# Volume per atom, formation energy and density of states near the Fermi level of crystals that contain selenium

For 20 crystals that contain selenium, the table gives the volume per atom, formation energy and density of states near the Fermi level as calculated in VASP 6.6.1 at the PBE level.

```json
[
  {"crystal": "OsMoTe2Se2", "structure": "P2/m", "volume per atom (Å³)": 22.2, "formation energy (eV/atom)": -0.073, "DOS within 0.2 eV of the Fermi level (states/eV per atom)": 0.54},
  {"crystal": "Li4Tl2SeC", "structure": "R-3m", "volume per atom (Å³)": 19.2, "formation energy (eV/atom)": 0.039, "DOS within 0.2 eV of the Fermi level (states/eV per atom)": 0.27},
  {"crystal": "ZnSe", "structure": "rock salt", "volume per atom (Å³)": 19.4, "formation energy (eV/atom)": -0.400, "DOS within 0.2 eV of the Fermi level (states/eV per atom)": 0.29},
  {"crystal": "AgSe", "structure": "zinc blende", "volume per atom (Å³)": 26.5, "formation energy (eV/atom)": 0.080, "DOS within 0.2 eV of the Fermi level (states/eV per atom)": 0.94},
  {"crystal": "Zn3Te2Se", "structure": "P-3m1", "volume per atom (Å³)": 22.5, "formation energy (eV/atom)": -0.232, "DOS within 0.2 eV of the Fermi level (states/eV per atom)": 0.41},
  {"crystal": "Ag6SeC", "structure": "P-6m2", "volume per atom (Å³)": 18.3, "formation energy (eV/atom)": 0.637, "DOS within 0.2 eV of the Fermi level (states/eV per atom)": 0.28},
  {"crystal": "LaCoSeO2", "structure": "Pmm2", "volume per atom (Å³)": 16.2, "formation energy (eV/atom)": -1.744, "DOS within 0.2 eV of the Fermi level (states/eV per atom)": 0.59},
  {"crystal": "Ag2PSe", "structure": "R-3m", "volume per atom (Å³)": 19.3, "formation energy (eV/atom)": 0.208, "DOS within 0.2 eV of the Fermi level (states/eV per atom)": 0.54},
  {"crystal": "AgAsSe2", "structure": "P4/mmm", "volume per atom (Å³)": 21.4, "formation energy (eV/atom)": -0.012, "DOS within 0.2 eV of the Fermi level (states/eV per atom)": 0.44},
  {"crystal": "CdSnTeSe", "structure": "C2", "volume per atom (Å³)": 28.7, "formation energy (eV/atom)": -0.352, "DOS within 0.2 eV of the Fermi level (states/eV per atom)": 0.21},
  {"crystal": "Zn5Te3Se2", "structure": "C2/m", "volume per atom (Å³)": 22.3, "formation energy (eV/atom)": -0.247, "DOS within 0.2 eV of the Fermi level (states/eV per atom)": 0.40},
  {"crystal": "Na3SeS2", "structure": "P4/mmm", "volume per atom (Å³)": 20.0, "formation energy (eV/atom)": -0.598, "DOS within 0.2 eV of the Fermi level (states/eV per atom)": 0.31},
  {"crystal": "GeSnSe2O2", "structure": "Cmmm", "volume per atom (Å³)": 17.9, "formation energy (eV/atom)": -0.596, "DOS within 0.2 eV of the Fermi level (states/eV per atom)": 0.43},
  {"crystal": "Hf2NbSe6", "structure": "Immm", "volume per atom (Å³)": 22.5, "formation energy (eV/atom)": -0.731, "DOS within 0.2 eV of the Fermi level (states/eV per atom)": 0.80},
  {"crystal": "SrTiSnPbSe6", "structure": "F-43m", "volume per atom (Å³)": 27.8, "formation energy (eV/atom)": -0.602, "DOS within 0.2 eV of the Fermi level (states/eV per atom)": 0.51},
  {"crystal": "CuSbSe2", "structure": "R3m", "volume per atom (Å³)": 26.8, "formation energy (eV/atom)": -0.023, "DOS within 0.2 eV of the Fermi level (states/eV per atom)": 0.41},
  {"crystal": "ScSbSe3", "structure": "Immm", "volume per atom (Å³)": 25.6, "formation energy (eV/atom)": -0.670, "DOS within 0.2 eV of the Fermi level (states/eV per atom)": 0.51},
  {"crystal": "BiSbTe2Se", "structure": "Imm2", "volume per atom (Å³)": 31.4, "formation energy (eV/atom)": -0.035, "DOS within 0.2 eV of the Fermi level (states/eV per atom)": 0.65},
  {"crystal": "CuBiSe2", "structure": "R3m", "volume per atom (Å³)": 27.8, "formation energy (eV/atom)": -0.114, "DOS within 0.2 eV of the Fermi level (states/eV per atom)": 0.33},
  {"crystal": "SrRuSe3", "structure": "cubic perovskite", "volume per atom (Å³)": 24.7, "formation energy (eV/atom)": -0.489, "DOS within 0.2 eV of the Fermi level (states/eV per atom)": 1.86}
]
```

SrRuSe3 has the highest density of states near the Fermi level in the table, 1.86 states/eV per atom, and CdSnTeSe has the lowest density of states near the Fermi level, 0.21 states/eV per atom. No clear trend links the density of states near the Fermi level to the formation energy across these crystals.